# Films with (10-10) faces: work function and surface energy

The following table presents calculated values of the work function and surface energy for 8 films with (10-10) faces. The calculations were performed in VASP with PBE.

| crystal | crystal structure | film | work function (eV) | surface energy (J/m²) |
|---|---|---|---|---|
| CrSb(10-10) | NiAs type | 3.5 Å | 4.745 | 0.914 |
| PtSb(10-10) | NiAs type | 7.3 Å | 4.563 | 0.590 |
| CrGeTe2(10-10) | P-3m1 | 7.2 Å | 4.308 | 0.199 |
| Zn(10-10) | hcp | 6.8 Å | 4.292 | 0.619 |
| CoSn(10-10) | P6/mmm | 10.7 Å | 4.285 | 1.387 |
| Ta2NbC3(10-10) | P-3m1 | 8.2 Å | 4.222 | 3.204 |
| Zr2NbN3(10-10) | P-3m1 | 5.6 Å | 3.735 | 2.250 |
| NbN(10-10) | NiAs type | 10.3 Å | 3.672 | 2.212 |

- The work function ranges from 3.672 eV for NbN(10-10) to 4.745 eV for CrSb(10-10).
- A tendency can be observed for the surface energy to be lower in crystals whose work function is larger, though not without exceptions.
- Compared with CrGeTe2(10-10), CrSb(10-10) has the larger work function (4.745 eV against 4.308 eV) and nevertheless the higher surface energy (0.914 J/m² against 0.199 J/m²), contrary to the tendency.
- The same irregularity appears for Ta2NbC3(10-10) relative to NbN(10-10). Here Ta2NbC3(10-10) has the larger work function of the two, with 4.222 eV against 3.672 eV, and yet its surface energy is higher, amounting to 3.204 J/m² as against 2.212 J/m² for NbN(10-10).
- Averaged over the 3 crystals that contain niobium, the work function is 3.876 eV. For the others, the mean is 4.439 eV.